This table contains 14 films that contain arsenic together with their mean nearest-neighbour distance and surface energy. None of the values were taken from elsewhere, since I calculated all of them with PET-OMAD-S in UPET 0.3.1.

```
crystal            crystal structure    film  mean nearest-neighbour distance (Å)  surface energy (J/m²)
Al3GaSbAs3(010)                   Cm  10.2 Å                                 2.46                   0.68
AlInAs2(11-20)                   R3m   4.2 Å                                 2.48                   0.54
Al4Sb3As(11-20)                  R3m  10.7 Å                                 2.57                   0.60
Al2In3As4N(010)                  R3m   8.1 Å                                 2.38                   0.50
Zr4As4C(100)                  I4/mmm   9.3 Å                                 2.45                   0.68
LaAs(001)                  rock salt   6.2 Å                                 2.91                   0.45
Al3BAs4(11-20)                   R3m   5.8 Å                                 2.26                   0.61
InAs(11-20)                 wurtzite   4.3 Å                                 2.59                   0.45
Mg2AsI(11-20)                    R3m  11.0 Å                                 2.59                   0.32
GaIn2SbAs2(11-20)               P3m1   6.5 Å                                 2.58                   0.45
Al3InAs4(010)                     Cm  10.2 Å                                 2.46                   0.63
KSn2AsBr2(11-20)               P-6m2   4.2 Å                                 2.86                   0.23
BaZn2As2(101)                 I4/mmm   3.9 Å                                 2.59                   0.58
Al4GaAs2P3(11-20)                R3m   5.9 Å                                 2.37                   0.92
```

The surface energy ranges from 0.23 J/m² for KSn2AsBr2(11-20) to 0.92 J/m² for Al4GaAs2P3(11-20). In general I found that a larger mean nearest-neighbour distance goes together with a lower surface energy, but not in every case. I noticed at least one case that does not fit. With 2.57 Å, the mean nearest-neighbour distance of Al4Sb3As(11-20) is larger than the 2.38 Å of Al2In3As4N(010), but the surface energy of Al4Sb3As(11-20) is higher, at 0.60 J/m² against 0.50 J/m². A similar mean nearest-neighbour distance does not mean a similar surface energy here. Al4Sb3As(11-20) and Mg2AsI(11-20) have mean nearest-neighbour distances of 2.57 Å and 2.59 Å, but surface energies of 0.60 J/m² and 0.32 J/m².